Using VASP with PBEsol, the volume per atom, band gap and density were calculated for 13 crystals that contain scandium. The table below shows what came out. The mean atomic mass is given for reference. It follows from the formula and is not something the calculations produce.

| crystal | volume per atom (Å³) | mean atomic mass (u) | band gap (eV) | density (g/cm³) |
|---|---|---|---|---|
| LuScB2S6 (R-3) | 19.558 | 43.39 | 1.6 | 3.7 |
| ScTaGa2Ni2 (Pmc2_1) | 14.530 | 80.46 | 0.0 | 9.2 |
| YSc2AlGa4N8 (I-4m2) | 12.749 | 37.30 | 1.7 | 4.9 |
| ScVCd2O6 (P4/mmm) | 11.755 | 41.67 | 0.0 | 5.9 |
| CaLuScTe2Se2 (P2/m) | 28.244 | 96.16 | 0.4 | 5.7 |
| ScTaO4 (P2_1) | 10.807 | 48.32 | 3.1 | 7.4 |
| Sc2ZnCuSi4 (P-4m2) | 15.237 | 41.40 | 0.0 | 4.5 |
| Y2Sc4Al3InN10 (C2/m) | 11.140 | 34.67 | 0.9 | 5.2 |
| ScAl2InSe6 (R3) | 22.402 | 68.76 | 1.3 | 5.1 |
| Sc2V2CuPd (P4/mmm) | 15.857 | 60.29 | 0.0 | 6.3 |
| Sc4Te3 (R-3m) | 25.014 | 80.37 | 0.0 | 5.3 |
| ScTaO4 (Cmmm) | 11.834 | 48.32 | 2.5 | 6.8 |
| ScSbSe3 (Cc) | 26.335 | 80.73 | 0.4 | 5.1 |

Comparing any two crystals in the table, the one with the larger volume per atom will usually have the higher mean atomic mass too. This is a general pattern rather than a rule without exceptions. We can see an exception when we compare YSc2AlGa4N8 with ScTaO4 (P2_1). YSc2AlGa4N8 has the larger volume per atom (12.749 Å³ against 10.807 Å³), and yet its mean atomic mass of 37.30 u is lower than the 48.32 u of ScTaO4 (P2_1). On average, the volume per atom is 25.660 Å³ for the 3 crystals that contain selenium and 14.848 Å³ for all the others.

It is good to know that PBEsol tends to give band gaps smaller than those found by measurement.